### Computed density and mean nearest-neighbour distance of crystals of space group P-62m

All values in the table below are results of calculations with PBEsol in VASP 6.6.1. They give the density and mean nearest-neighbour distance of 9 crystals of space group P-62m.

\begin{tabular}{lrr}
\hline
crystal & density (g/cm³) & mean nearest-neighbour distance (Å) \\
\hline
NaSrSb & 4.1 & 3.230 \\
Mg5In & 2.9 & 3.128 \\
ScAgGe & 7.0 & 2.682 \\
ScFeGe & 6.3 & 2.542 \\
Zr3Cu3PdSi2 & 7.4 & 2.505 \\
V10Si3Sn3 & 6.7 & 2.460 \\
V10Si3Pb3 & 8.3 & 2.444 \\
V10Si3Ge3 & 6.3 & 2.428 \\
Ru2Si & 9.6 & 2.355 \\
\hline
\end{tabular}

The density and the mean nearest-neighbour distance tend to move in opposite directions across the table. A counterexample is provided by Zr3Cu3PdSi2 and V10Si3Ge3. The density is 7.4 g/cm³ for Zr3Cu3PdSi2 and 6.3 g/cm³ for V10Si3Ge3, so that of Zr3Cu3PdSi2 is higher. The mean nearest-neighbour distance is 2.505 Å for Zr3Cu3PdSi2 and 2.428 Å for V10Si3Ge3, so that of Zr3Cu3PdSi2 is larger.